**Density, formation energy, volume per atom and lattice parameter c for a set of crystals of space group C2/c that contain gold**

In the table below are the density, formation energy, volume per atom and lattice parameter c of 7 crystals of space group C2/c that contain gold. These values were not taken from elsewhere but calculated by us with PBEsol in the unnamed plane-wave code.

| crystal | density (g/cm³) | formation energy (eV/atom) | volume per atom (Å³) | c (Å) |
|---|---|---|---|---|
| AuSi2Sb2 | 7.361 | 0.120 | 22.409 | 7.44 |
| AuPt2 | 20.762 | 0.074 | 15.653 | 4.83 |
| AgAuPt | 17.161 | 0.011 | 16.124 | 4.90 |
| Ag2Au | 13.642 | −0.049 | 16.745 | 4.98 |
| AuSn2Sb2 | 8.969 | −0.057 | 25.102 | 6.62 |
| AuO | 11.123 | −0.074 | 15.896 | 5.55 |
| In2AuSb2 | 9.099 | −0.084 | 24.460 | 6.51 |

In most cases, the crystals whose density is higher are those whose volume per atom is smaller. Against this trend, AgAuPt combines a higher density than AuO (17.161 g/cm³ versus 11.123 g/cm³) with a volume per atom that is larger (16.124 Å³ versus 15.896 Å³).

In spite of its larger volume per atom, AgAuPt is denser than AuO, and this is explained by the heavier atoms of AgAuPt: their mean mass is 167 u, while that of AuO is 106 u. Because density equals mean atomic mass over volume per atom, this is sufficient to reverse the order set by the volumes. The 3 crystals that contain antimony have a mean volume per atom of 23.990 Å³, against 16.105 Å³ for the remaining ones.